Crystals of space group Pm-3m that contain oxygen: band gaps

For 9 crystals of space group Pm-3m that contain oxygen, the band gaps were calculated with LDA using Elk, and the results are collected in the following table. Before these calculations, the structures had been relaxed with PBEsol. The mean atomic mass needs no calculation, since it is determined by the formula of each crystal.

```
crystal  band gap (eV)  mean atomic mass (u)
Ba3SnO            0.00                109.34
Zr3TiO8           1.63                 37.46
Zr3HfO8           3.28                 48.35
Sr3MgO4           2.06                 43.90
Mg3NiO4           0.00                 24.45
Ca3PbO            0.00                 68.69
SrMg3O4           2.00                 28.07
Na3BrO            1.85                 32.97
Na3ClO            2.00                 24.08
```

In this table, the band gap and the mean atomic mass show no clear relation to each other.